Computed values of density of states near the Fermi level and work function for films that contain gold

Listed below are the calculated density of states near the Fermi level and work function of 7 films that contain gold. All values come from PBE calculations carried out in GPAW.

```
crystal,crystal structure,film,DOS within 0.2 eV of the Fermi level (states/eV per atom),work function (eV)
Mg3Au(0001),P6_3/mmc,17.1 Å,0.34,3.3
Co2CuAuSi4(010),–,"12 Å, Au at the surface",0.52,4.3
CuAu5Sn6(10-10),P-3m1,11.4 Å,0.51,4.3
LiAuSn(10-10),P6_3/mmc,12.3 Å,0.32,4.6
Nb2Au5(001),–,"12 Å, Nb at the surface",1.46,4.5
LuAu(110),CsCl type,5.0 Å,0.62,3.5
Mg5Au(10-10),R32,7.7 Å,0.49,3.6
```

In this set of crystals, the work function does not follow the density of states near the Fermi level in any recognizable way.